Table of mean nearest-neighbour distance, c-axis Drude plasma energy and density of states near the Fermi level for crystals of three elements

All values in the table were calculated with r2SCAN using the unnamed plane-wave code. They cover the mean nearest-neighbour distance, c-axis Drude plasma energy and density of states near the Fermi level of 12 crystals of three elements.

| crystal | structure | mean nearest-neighbour distance (Å) | c-axis Drude plasma energy (eV) | DOS within 0.2 eV of the Fermi level (states/eV per atom) |
|---|---|---|---|---|
| Zn2CuPd | P4/mmm | 2.56 | 8.34 | 0.305 |
| CoNiGe2 | P4/mmm | 2.52 | 6.03 | 0.379 |
| HfTiN2 | P-6m2 | 2.18 | 5.64 | 0.273 |
| ZrVC2 | P4/mmm | 2.21 | 5.63 | 0.469 |
| HfW2C3 | P-3m1 | 2.21 | 5.48 | 0.434 |
| Al3NiAg2 | P4/mmm | 2.63 | 5.45 | 0.199 |
| TaAl4W | P4/mmm | 2.70 | 3.24 | 0.709 |
| BaNi2As2 | I4/mmm | 2.56 | 2.77 | 0.711 |
| MoSiGe | P4/nmm | 2.59 | 2.42 | 0.088 |
| Nb2AlN | R-3m | 2.37 | 2.19 | 0.633 |
| WSi2C3 | P3m1 | 1.91 | 1.76 | 0.244 |
| HfMoC | P3m1 | 2.18 | 1.62 | 0.486 |

There is no clear relation between c-axis Drude plasma energy and mean nearest-neighbour distance in this table. Of all entries, the c-axis Drude plasma energy is highest for Zn2CuPd, at 8.34 eV, and lowest for HfMoC, at 1.62 eV.